Calculations with PBE+D3(BJ) in SIESTA 5.4.2 gave the electron affinity, mean nearest-neighbour distance and surface energy of 6 films that contain antimony shown in the table.

```json
[
  {"crystal": "Ba2AgSb(110)", "crystal structure": "Heusler", "film": "5.9 Å", "electron affinity (eV)": 1.949, "mean nearest-neighbour distance (Å)": 3.4396, "surface energy (J/m²)": 0.7},
  {"crystal": "GaInSb2(11-20)", "crystal structure": "P3m1", "film": "6.7 Å", "electron affinity (eV)": 4.141, "mean nearest-neighbour distance (Å)": 2.7296, "surface energy (J/m²)": 0.5},
  {"crystal": "AlGaSbAs(11-20)", "crystal structure": "P3m1", "film": "4.2 Å", "electron affinity (eV)": 3.603, "mean nearest-neighbour distance (Å)": 2.4996, "surface energy (J/m²)": 0.6},
  {"crystal": "Ba2LaSbO6(010)", "crystal structure": "C2/m", "film": "12.1 Å", "electron affinity (eV)": 2.288, "mean nearest-neighbour distance (Å)": 2.1994, "surface energy (J/m²)": 1.5},
  {"crystal": "AlInBiSb(11-20)", "crystal structure": "R3m", "film": "9.2 Å", "electron affinity (eV)": 3.623, "mean nearest-neighbour distance (Å)": 2.7492, "surface energy (J/m²)": 0.6},
  {"crystal": "MgSiSb2(010)", "crystal structure": "Pna2_1", "film": "13.5 Å", "electron affinity (eV)": 3.942, "mean nearest-neighbour distance (Å)": 2.6326, "surface energy (J/m²)": 0.6}
]
```

Crystals with a larger electron affinity tend to have a lower surface energy. One exception: electron affinity is 2.288 eV for Ba2LaSbO6(010) and 1.949 eV for Ba2AgSb(110), while surface energy is 1.5 J/m² for Ba2LaSbO6(010) and 0.7 J/m² for Ba2AgSb(110), so the surface energy of Ba2LaSbO6(010) is higher despite its larger electron affinity. Surface energy: maximum 1.5 J/m² for Ba2LaSbO6(010), minimum 0.5 J/m² for GaInSb2(11-20).